# Calculated energy above the bulk and mean nearest-neighbour distance of sheets that contain germanium

The table below covers 7 sheets that contain germanium. For each one it gives the energy above the bulk and mean nearest-neighbour distance as I computed them with rev-vdW-DF2 in VASP 6.6.1.

| crystal | form | energy above the bulk (J/m²) | mean nearest-neighbour distance (Å) |
|---|---|---|---|
| VInGeC | 3 layers | 0.50 | 2.3191 |
| SiGe2 | 2 layers | 0.79 | 2.7086 |
| GeSn3Se4 | 2 layers | 0.53 | 2.7588 |
| GeSb2Se4 | 2 layers | 0.42 | 2.7876 |
| Ge2Sb2Se5 | 2 layers | 0.33 | 2.8103 |
| ScGeSbTe4 | single layer | 0.33 | 2.9303 |
| Ge2Sb4Te7Se | single layer | 0.40 | 2.9352 |

I get a mean energy above the bulk of 0.37 J/m² for the 4 crystals that contain antimony and 0.61 J/m² for all others. In general, the mean nearest-neighbour distance goes down as the energy above the bulk goes up. Where the energy above the bulk is higher, the mean nearest-neighbour distance tends to be smaller. I'd point to Ge2Sb4Te7Se and Ge2Sb2Se5 as one exception. The energy above the bulk is 0.40 J/m² for Ge2Sb4Te7Se and 0.33 J/m² for Ge2Sb2Se5, while the mean nearest-neighbour distance is 2.9352 Å for Ge2Sb4Te7Se and 2.8103 Å for Ge2Sb2Se5, so the mean nearest-neighbour distance of Ge2Sb4Te7Se is larger despite its higher energy above the bulk.